Fermi velocity and density of states near the Fermi level for a set of crystals of three elements

We calculated the Fermi velocity and density of states near the Fermi level of 13 crystals of three elements. The method was r2SCAN+rVV10, and the program was VASP 6.6.1. The crystal structures were relaxed beforehand with PBE. The calculations do not give the mean atomic mass. We obtain it from the formula.

```
crystal                mean atomic mass (u)  mean Fermi velocity (×10⁵ m/s)  DOS within 0.2 eV of the Fermi level (states/eV per atom)
PtWGe (I4mm)                         150.52                           4.344                                                      0.531
HgSnSe2 (R-3m)                       119.31                           6.261                                                      0.381
Hf2SiC (R-3m)                         99.27                           6.209                                                      0.343
HfTiSi (half-Heusler)                 84.81                           1.693                                                      2.335
ZrWN2 (P4/mmm)                        75.77                           5.955                                                      0.514
TiTaSi2 (P-6m2)                       71.25                           7.041                                                      0.407
VWN2 (Imm2)                           65.70                           3.920                                                      0.518
Ni2SiGe (Pmm2)                        54.53                           5.681                                                      0.437
Nb2CN (Imm2)                          52.96                           3.477                                                      0.508
TiNbN2 (P-6m2)                        42.20                           3.590                                                      0.467
TiNbC2 (R-3m)                         41.20                           6.507                                                      0.301
CaCoO2 (P4/mmm)                       32.75                           3.143                                                      0.632
ScVC2 (R-3m)                          29.98                           4.588                                                      0.190
```

The density of states near the Fermi level and the Fermi velocity tend to move in opposite ways. A higher density of states near the Fermi level usually comes with a lower Fermi velocity. Among the departures from this tendency is TiTaSi2. Its density of states near the Fermi level of 0.407 states/eV per atom exceeds the 0.190 states/eV per atom of ScVC2, whereas its Fermi velocity (7.041 ×10⁵ m/s) is higher than the 4.588 ×10⁵ m/s found for ScVC2. TiTaSi2 has the highest Fermi velocity in the table, 7.041 ×10⁵ m/s. HfTiSi has the lowest, 1.693 ×10⁵ m/s. ZrWN2 and Nb2CN have nearly the same density of states near the Fermi level: 0.514 states/eV per atom and 0.508 states/eV per atom. Their Fermi velocity differs clearly, 5.955 ×10⁵ m/s against 3.477 ×10⁵ m/s.